Gap between filled and empty levels and defect formation energy of point defects in crystals that contain tungsten

For 6 point defects in crystals that contain tungsten, the gap between filled and empty levels and defect formation energy were calculated with PBEsol, using CP2K 2026.2, and the results are collected in the following table.

| crystal | crystal structure | defect | gap between filled and empty levels (eV) | defect formation energy (eV) |
|---|---|---|---|---|
| Li2WSnO6 | R3 | Li interstitial, cell of 41 atoms | 0.000 | −0.99 |
| HfWO5 | Pmc2_1 | Li interstitial, cell of 29 atoms | 0.000 | −0.63 |
| ZrWN2 | P-6 | N vacancy, cell of 35 atoms | 0.000 | 2.58 |
| W3SeS5 | – | S vacancy (site 5 of 5), sheet, cell of 26 atoms | 1.211 | 3.32 |
| ZnWO4 | P2/c | O vacancy (3-fold site), cell of 23 atoms | 1.481 | 4.93 |
| SrW2O6 | C2/m | O vacancy (site 1 of 2), cell of 26 atoms | 0.409 | 5.68 |

Crystals with a larger gap between filled and empty levels tend, on the whole, to have a higher defect formation energy as well. The S vacancy in W3SeS5 departs from this tendency. Its gap between filled and empty levels is larger than that of the O vacancy in SrW2O6 (1.211 eV against 0.409 eV), yet its defect formation energy is lower (3.32 eV against 5.68 eV).